The table lists formation energy and lattice parameter a for 6 crystals of space group P2/m that contain phosphorus. All values were obtained from SevenNet-0 calculations in SevenNet 0.13.0.

```
crystal     formation energy (eV/atom)  a (Å)
NaLaCd4P4                       −0.515  7.085
EuScMn4P4                       −0.768  6.410
Y4P3F3                          −2.382  5.827
Sr5SbP2O12                      −2.361  5.696
MnCoAs2P2                       −0.412  5.164
MnCoP4                          −0.545  5.030
```

The tabulated values show no consistent link between formation energy and lattice parameter a. With 7.085 Å, the lattice parameter a of NaLaCd4P4 is the largest in the set. At the other end, MnCoP4 has 5.030 Å. Crystals that contain manganese (3 in total) have a mean lattice parameter a of 5.535 Å, against 6.203 Å for the others.